The table below lists the surface energy and mean nearest-neighbour distance of 8 films with (111) faces, calculated with MACE-MPA-0 in MACE.

```json
[
  {"crystal": "K(111)", "crystal structure": "bcc", "film": "13.6 Å", "surface energy (J/m²)": 0.08, "mean nearest-neighbour distance (Å)": 4.565},
  {"crystal": "Li2O(111)", "crystal structure": "antifluorite", "film": "7.9 Å", "surface energy (J/m²)": 0.44, "mean nearest-neighbour distance (Å)": 1.990},
  {"crystal": "LuGa3(111)", "crystal structure": "Cu3Au type", "film": "12.0 Å", "surface energy (J/m²)": 0.90, "mean nearest-neighbour distance (Å)": 2.914},
  {"crystal": "FePd3(111)", "crystal structure": "Cu3Au type", "film": "9.0 Å", "surface energy (J/m²)": 1.41, "mean nearest-neighbour distance (Å)": 2.693},
  {"crystal": "Zr3Al(111)", "crystal structure": "Cu3Au type", "film": "5.1 Å", "surface energy (J/m²)": 1.51, "mean nearest-neighbour distance (Å)": 2.948},
  {"crystal": "Co(111)", "crystal structure": "Fd-3m", "film": "9.4 Å", "surface energy (J/m²)": 2.45, "mean nearest-neighbour distance (Å)": 2.367},
  {"crystal": "Fe(111)", "crystal structure": "bcc", "film": "4.9 Å", "surface energy (J/m²)": 2.68, "mean nearest-neighbour distance (Å)": 2.386},
  {"crystal": "Ta(111)", "crystal structure": "bcc", "film": "6.7 Å", "surface energy (J/m²)": 2.69, "mean nearest-neighbour distance (Å)": 2.748}
]
```

No clear link between the surface energy and the mean nearest-neighbour distance shows up in these results. K(111) has the largest mean nearest-neighbour distance in the table, at 4.565 Å, and Li2O(111) the smallest, at 1.990 Å.